## Calculated defect formation energy and maximum shift of a host atom for titanium interstitials

This memo reports defect formation energy and maximum shift of a host atom for 10 titanium interstitials. All values come from PET-OMAD-S calculations in UPET.

| crystal | crystal structure | defect | defect formation energy (eV) | max. shift of a host atom (Å) |
|---|---|---|---|---|
| TiSn3S8 | R-3m | Ti interstitial, cell of 25 atoms | -2.3 | 0.240 |
| Ta2O5 | Cmmm | Ti interstitial, cell of 29 atoms | 0.5 | 1.063 |
| Ti5Se4 | I4/m | Ti interstitial, cell of 28 atoms | 0.7 | 0.185 |
| TiNbAlC | P-3m1 | Ti interstitial, cell of 33 atoms | 2.8 | 2.518 |
| Ti3Mo3P4C2 | P-3m1 | Ti interstitial, cell of 49 atoms | 2.8 | 1.797 |
| Ti | fcc | Ti interstitial, cell of 28 atoms | 2.8 | 0.327 |
| TiAg | P4/nmm | Ti interstitial, cell of 33 atoms | 3.8 | 0.647 |
| Hf3Ti3N4 | R32 | Ti interstitial, cell of 41 atoms | 5.0 | 1.613 |
| TiMoC | P3m1 | Ti interstitial, cell of 28 atoms | 5.1 | 0.211 |
| HfTi4N4 | I4/m | Ti interstitial, cell of 37 atoms | 6.5 | 0.588 |

At 2.518 Å, the maximum shift of a host atom of the Ti interstitial in TiNbAlC is the largest in the set. The Ti interstitial in Ti5Se4 has the smallest, 0.185 Å. Across the table, the maximum shift of a host atom and the defect formation energy vary without a clear connection. For the 3 crystals that contain carbon, the maximum shift of a host atom averages 1.509 Å. The rest average 0.666 Å.

Defect energies refer to neutral defects, with atoms exchanged with the pure elements.